## Calculated volume per atom and density for crystals with the cubic Laves structure

Here we list volume per atom and density for 10 crystals with the cubic Laves structure. The calculations used PBE and were run in the unnamed plane-wave code. The mean atomic mass is given by the formula of each crystal. It is not a result of the calculations.

```
crystal	volume per atom (Å³)	density (g/cm³)	mean atomic mass (u)
CaTa2	23.0	9.681	134
Pb2Cl	32.1	7.750	150
Y2Zr	29.2	5.108	90
Zr2Ti	22.1	5.771	77
Nb2Ag	18.7	8.696	98
Na2Hf	25.2	4.923	75
GaIr2	16.6	15.136	151
Ca2Sc	36.2	1.916	42
CoW2	16.2	14.593	142
Sr2Sc	42.5	2.868	73
```

Sr2Sc has the largest volume per atom in the table, 42.5 Å³. CoW2 has the smallest volume per atom, 16.2 Å³. Crystals with a higher density mostly have a smaller volume per atom. There are exceptions. Compare Pb2Cl and Na2Hf. Pb2Cl has the higher density, 7.750 g/cm³ against 4.923 g/cm³. But its volume per atom is larger, 32.1 Å³ against 25.2 Å³. The density of Pb2Cl is higher than that of Na2Hf, even with a larger volume per atom. This comes from its heavier atoms. They weigh 150 u on average, compared with 75 u for Na2Hf.